### Work function and maximum atomic spin moment in films that contain silicon

We calculated the work function and maximum atomic spin moment of 7 films that contain silicon. The method was PBE. The program was VASP. The results are collected in the table below. The crystal structures were relaxed before these calculations. This was done with another method, PBEsol.

| crystal | crystal structure | film | work function (eV) | max. spin moment of an atom (μB) |
|---|---|---|---|---|
| Co2PtSi(001) | – | 9 Å, Si at the surface | 5.0 | 1.19 |
| FeCo2Si(110) | Heusler | 5.9 Å | 4.8 | 2.89 |
| MnCo2Si(110) | Heusler | 3.9 Å | 4.6 | 3.29 |
| FeSi(001) | P2_13 | 8.8 Å | 4.5 | 1.64 |
| CrPdSiSb(10-10) | – | 7 Å, Si at the surface | 4.4 | 3.07 |
| Mn2SiGe(100) | P2_1 | 13.7 Å | 4.3 | 2.80 |
| CrFe2MoSi4(001) | – | 9 Å, Cr at the surface | 4.1 | 2.88 |

Sorting the crystals by work function does not sort them by maximum atomic spin moment. No clear link between the two appears here. The table contains 3 crystals that contain cobalt. For these, the mean work function comes to 4.8 eV. For all others it comes to 4.3 eV.